## Calculated lattice parameter c and net spin moment per atom, crystals of space group P6_3/mmc that contain carbon

We calculate lattice parameter c and net spin moment per atom for 7 crystals of space group P6_3/mmc that contain carbon with PBE+U, running VASP 6.6.1, and list the results below. The mean atomic mass is not a calculated result. It follows directly from the formula.

```
crystal,c (Å),mean atomic mass (u),net moment per atom (μB)
Gd3NiPt6C2,14.797,143.75,1.83
Ba3Eu3Bi2C2,12.846,130.99,1.92
Gd3Pd7BC,15.100,103.29,1.82
Eu3Pd7BC,15.431,101.97,1.77
Eu2LuNi7C2,14.313,76.15,1.18
Gd3Ni7BC,14.116,75.45,1.80
Eu3Ni7BC,14.311,74.13,1.76
```

Among these crystals, Eu3Pd7BC shows the largest lattice parameter c (15.431 Å), while Ba3Eu3Bi2C2 shows the smallest (12.846 Å). In this table the lattice parameter c and the net spin moment per atom show no clear relation. Eu2LuNi7C2 matches Eu3Ni7BC closely in lattice parameter c (14.313 Å against 14.311 Å) but not in net spin moment per atom, where it has 1.18 μB against 1.76 μB. Among these crystals, 4 contain boron. Their lattice parameter c averages 14.739 Å, while the rest average 13.985 Å.